### Volume per atom, product of resistivity and mean free path and phonon-limited resistivity at 300 K across a set of crystals that contain copper

Using the unnamed code with PBEsol, I calculated the volume per atom, product of resistivity and mean free path and phonon-limited resistivity at 300 K of 10 crystals that contain copper, as listed below. Whether all of these crystals can be made was not something the calculations could show, and a few exist only on paper.

```
crystal,volume per atom (Å³),resistivity × mean free path (×10⁻¹⁶ Ω m²),resistivity from phonons at 300 K (μΩ cm)
InCuAuSb (P3m1),20.27,11.9,10
MgCuSn (half-Heusler),19.43,10.7,5
Cu3Pd (I4/mmm),12.20,8.6,2
ZrAlCu2 (Heusler),14.69,12.1,18
CuAgIrRu (P3m1),13.97,7.3,13
NiCu2Pt (I4/mmm),12.09,6.8,7
Cu3Ag (I4/mmm),12.71,7.3,2
Zr2CuSb3 (P-4m2),21.40,19.5,43
Cu2Ru (CdI2 type),12.21,6.0,12
CuPdSnSb (P3m1),19.24,10.2,11
```

Zr2CuSb3 had the largest volume per atom in the table (21.40 Å³), and NiCu2Pt had the smallest volume per atom (12.09 Å³). Crystals with a larger volume per atom mostly had a larger product of resistivity and mean free path as well.

One exception was MgCuSn: its volume per atom was larger than that of ZrAlCu2 (19.43 Å³ against 14.69 Å³), yet its product of resistivity and mean free path was smaller (10.7 ×10⁻¹⁶ Ω m² against 12.1 ×10⁻¹⁶ Ω m²). The 3 crystals that contain antimony had a mean volume per atom of 20.30 Å³, against 13.90 Å³ for the rest.